Each row of the table below is one of 8 crystals that contain indium. The columns give the volume per atom and longitudinal speed of sound, which we calculated with PET-OMAD-S+D3(BJ) in UPET 0.3.1.

```
crystal,structure,volume per atom (Å³),longitudinal speed of sound (km/s)
In6SbAs4P,Pm,27.82,3.96
GaInSb2,Ima2,30.37,3.71
AlIn3P4,Pmm2,23.38,5.16
Ga2In2SbAsP2,Cm,24.59,4.32
Ga4In4As3P5,Amm2,22.93,4.77
Sc5GaIn2N8,Cm,11.03,7.95
ScIn2N3,Cmc2_1,14.74,5.81
InCuW2O8,P2,11.34,5.13
```

The longitudinal speed of sound was highest for Sc5GaIn2N8 at 7.95 km/s and lowest for GaInSb2 at 3.71 km/s. Next we compared the longitudinal speed of sound with the volume per atom. Crystals with a higher longitudinal speed of sound mostly had a smaller volume per atom, though not in every case. The trend breaks for AlIn3P4 and Ga4In4As3P5. Although the longitudinal speed of sound of AlIn3P4 is higher (5.16 km/s, compared with 4.77 km/s for Ga4In4As3P5), the volume per atom of AlIn3P4 is larger (23.38 Å³, compared with 22.93 Å³). The 3 crystals that contain antimony had a mean longitudinal speed of sound of 4.00 km/s. For the other crystals the mean was 5.76 km/s. We compared AlIn3P4 and InCuW2O8, which had nearly the same longitudinal speed of sound: 5.16 km/s and 5.13 km/s. Their volume per atom came out clearly different, at 23.38 Å³ and 11.34 Å³.